Computed values of Poisson's ratio, Debye temperature, minimum optical phonon frequency and elastic constant C13 for crystals of space group P4/nmm

Listed here are 16 crystals of space group P4/nmm together with their Poisson's ratio, Debye temperature, minimum optical phonon frequency and elastic constant C13, each calculated with PET-MAD-S 1.6 in UPET.

| crystal | Poisson's ratio | elastic Debye temperature (K) | min. optical phonon at Γ (cm⁻¹) | C13 (GPa) |
|---|---|---|---|---|
| YInN2 | 0.22 | 533 | 95.89 | 103.18 |
| ZrHfN2 | 0.24 | 518 | 92.16 | 75.87 |
| MgCuP | 0.28 | 444 | 112.89 | 66.77 |
| LaRuC | 0.29 | 319 | 69.30 | 56.40 |
| WSiAs | 0.29 | 379 | 116.32 | 109.10 |
| NbWC | 0.29 | 464 | 106.98 | 183.78 |
| WSe3 | 0.29 | 168 | -41.26 | 19.01 |
| TiWN | 0.30 | 434 | 77.00 | 148.10 |
| SrAgSeCl | 0.30 | 218 | 45.71 | 29.67 |
| TiNbN2 | 0.31 | 650 | 104.15 | 147.29 |
| CaCdBiF | 0.31 | 201 | 55.34 | 34.10 |
| VWN | 0.31 | 455 | 76.86 | 145.77 |
| BaGaGeF | 0.32 | 217 | 54.32 | 31.69 |
| SrAgSeBr | 0.34 | 173 | 24.56 | 27.40 |
| CaCdPF | 0.34 | 279 | 53.88 | 43.92 |
| PdIrGe | 0.38 | 249 | 50.70 | 149.95 |

The minimum optical phonon frequency ranges from -41.26 cm⁻¹ for WSe3 to 116.32 cm⁻¹ for WSiAs. Crystals with a higher Debye temperature tend to have a higher minimum optical phonon frequency as well. Comparing ZrHfN2 with WSiAs gives a counterexample. The Debye temperature is higher for ZrHfN2 (518 K against 379 K), while the minimum optical phonon frequency is lower (92.16 cm⁻¹ against 116.32 cm⁻¹). For the 3 entries that contain selenium, the minimum optical phonon frequency averages 9.67 cm⁻¹. The remaining entries average 81.98 cm⁻¹. In the table of phonon frequencies, a negative entry stands for an imaginary frequency, and any such entry means the structure is not stable as given.